Shear modulus and mean nearest-neighbour distance of crystals that contain sulfur

Here we list shear modulus and mean nearest-neighbour distance for 18 crystals that contain sulfur. The calculations used MACE-MPA-0 and were run in MACE. The mean atomic mass is given by the formula of each crystal. It is not a result of the calculations.

| crystal | structure | shear modulus (GPa) | mean nearest-neighbour distance (Å) | mean atomic mass (u) |
|---|---|---|---|---|
| MgFeS2O8 | Amm2 | 36.8 | 1.577 | 22.69 |
| MgZnCd2S3O | Pm | 16.8 | 2.254 | 53.34 |
| ZnCr4FeS8 | F-43m | 32.4 | 2.348 | 41.83 |
| HfMnCu2S4 | I-42m | 18.1 | 2.357 | 61.09 |
| ZnGaS2Cl | P2/m | 15.7 | 2.404 | 46.93 |
| SnS2 | I-42d | 7.6 | 2.427 | 60.94 |
| VMoSn2S8 | C2/m | 22.4 | 2.442 | 53.40 |
| ReMoSbS2 | Pm | 49.2 | 2.456 | 93.61 |
| GaCdS2Cl | P2/m | 16.9 | 2.495 | 56.34 |
| TiSn3S8 | R-3m | 26.6 | 2.517 | 55.04 |
| KNaPt4Se3S3 | Cm | 9.9 | 2.518 | 97.96 |
| Mg3Cd2Se2S3 | R3m | 16.1 | 2.534 | 55.19 |
| ScCdSbS | R3m | 7.8 | 2.606 | 77.80 |
| BaTiS3 | cubic perovskite | 33.4 | 2.610 | 56.28 |
| BaHfS3 | cubic perovskite | 37.3 | 2.704 | 82.40 |
| NaBiS2 | Cccm | 26.1 | 2.849 | 74.02 |
| CdPbSeS | R3m | 18.1 | 2.862 | 107.66 |
| Ge4Te3S | Pm-3m | 33.6 | 2.945 | 88.17 |

Knowing the mean nearest-neighbour distance of a crystal here does not help predict its shear modulus. ReMoSbS2 and GaCdS2Cl are close in mean nearest-neighbour distance, with 2.456 Å and 2.495 Å. Still, their values of shear modulus are far apart, 49.2 GPa and 16.9 GPa.

Not all of these crystals may be possible to make. Calculations of this kind do not show this. Some exist only on paper.